Computed lattice parameter a and density of crystals of the Cu3Au type

The values of lattice parameter a and density below were calculated, not measured. They cover 11 crystals of the Cu3Au type and were obtained with LDA in VASP 6.6.1. The mean atomic mass comes directly from the formula, not from the calculations.

```
crystal,a (Å),density (g/cm³),mean atomic mass (u)
AlPt3,3.8533,17.8,153.1
Hf3Au,4.2352,16.0,183.1
Cu3Pt,3.6324,13.4,96.4
HfH3,3.0320,10.8,45.4
La3Ag,4.8168,7.8,131.2
YbAl3,4.1447,5.9,63.5
ZrH3,3.0699,5.4,23.6
Sc3Al,4.3175,3.3,40.5
SrBe3,4.1474,2.7,28.7
Ca3Y,5.2233,2.4,52.3
Ca3Be,4.8204,1.9,32.3
```

On the whole, the mean atomic mass follows the density upward. The tendency does not hold for ZrH3 and Ca3Y. ZrH3 has a higher density (5.4 g/cm³ vs. 2.4 g/cm³). Its mean atomic mass is nonetheless lower (23.6 u vs. 52.3 u).

Despite its heavier atoms, Ca3Y has the lower density. Its volume per atom is 35.63 Å³, while that of ZrH3 is 7.23 Å³. The extra volume outweighs the extra mass. A further exception is HfH3 compared with YbAl3. The density of HfH3 is higher: 10.8 g/cm³ versus 5.9 g/cm³. Its mean atomic mass is still lower: 45.4 u versus 63.5 u. The lower density of YbAl3 compared with HfH3 comes from volume. The volume per atom is 17.80 Å³ for YbAl3 and 6.97 Å³ for HfH3. This more than makes up for the heavier atoms of YbAl3. AlPt3 has the highest density in the table, at 17.8 g/cm³. Ca3Be has the lowest, at 1.9 g/cm³.